Here are 7 crystals of space group R-3m, each with its Fermi velocity, band gap and mean nearest-neighbour distance. None of these numbers is measured. They come from rSCAN calculations that I ran in GPAW.

| crystal | mean Fermi velocity (×10⁵ m/s) | band gap (eV) | mean nearest-neighbour distance (Å) |
|---|---|---|---|
| AuPt | 6.97 | 0.00 | 2.8394 |
| RuMo | 5.82 | 0.00 | 2.7406 |
| IrRu | 7.21 | 0.00 | 2.6902 |
| NiRu | 4.06 | 0.00 | 2.5650 |
| HfTaC2 | 7.92 | 0.00 | 2.2563 |
| TiTaC2 | 7.15 | 0.00 | 2.1935 |
| TaVC2 | 5.03 | 0.00 | 2.1444 |

In this table I find no clear connection between the Fermi velocity and the mean nearest-neighbour distance. The largest mean nearest-neighbour distance in the table belongs to AuPt, at 2.8394 Å, and the smallest to TaVC2, at 2.1444 Å.